# Crystals of space group P4/mmm compared by Drude plasma energy, product of resistivity and mean free path, c-axis phonon-limited resistivity at 300 K and electron–phonon coupling constant

The table lists 11 crystals of space group P4/mmm with their Drude plasma energy, product of resistivity and mean free path, c-axis phonon-limited resistivity at 300 K and electron–phonon coupling constant. All values come from r2SCAN calculations run in the unnamed plane-wave code.

| crystal | Drude plasma energy (eV) | resistivity × mean free path (×10⁻¹⁶ Ω m²) | c-axis phonon-limited resistivity at 300 K (μΩ cm) | electron–phonon coupling λ |
|---|---|---|---|---|
| TiMo5 | 6.457 | 9.11 | 7.25 | 0.24 |
| TaW2Mo3 | 6.998 | 8.61 | 5.37 | 0.24 |
| TaAl3Ni2 | 4.775 | 13.00 | 13.75 | 0.29 |
| AlGaNi2 | 7.259 | 7.30 | 8.44 | 0.35 |
| Al3Rh2Ru | 4.967 | 15.52 | 4.64 | 0.15 |
| InAu2Pd | 6.755 | 9.61 | 17.10 | 0.49 |
| Zr2TiIn | 4.190 | 12.06 | 78.82 | 0.94 |
| Al3Ni2Pt | 6.769 | 8.48 | 12.50 | 0.52 |
| MgNbPt2 | 5.542 | 12.86 | 8.10 | 0.27 |
| Ti3Zn2W | 3.445 | 14.02 | 86.80 | 0.38 |
| AlCu3 | 8.936 | 7.15 | 3.95 | 0.29 |

Now compare the c-axis phonon-limited resistivity at 300 K with the electron–phonon coupling constant. Crystals whose c-axis phonon-limited resistivity at 300 K is higher mostly have a larger electron–phonon coupling constant too. This is a tendency, not a strict rule. Compare TiMo5 with AlCu3. The c-axis phonon-limited resistivity at 300 K is 7.25 μΩ cm for TiMo5 and 3.95 μΩ cm for AlCu3. The electron–phonon coupling constant is 0.24 for TiMo5 and 0.29 for AlCu3. So here the trend breaks, since the electron–phonon coupling constant of TiMo5 is smaller.

One more exception involves Ti3Zn2W and Al3Ni2Pt. On c-axis phonon-limited resistivity at 300 K, Ti3Zn2W is ahead with the higher value: 86.80 μΩ cm against 12.50 μΩ cm. On electron–phonon coupling constant, though, Ti3Zn2W comes out smaller: 0.38 against 0.52. 3 of the crystals contain titanium. Their average electron–phonon coupling constant comes to 0.52. The other crystals average 0.33. In the table, Zr2TiIn has the largest electron–phonon coupling constant. That value is 0.94. At the other end sits Al3Rh2Ru, with 0.15.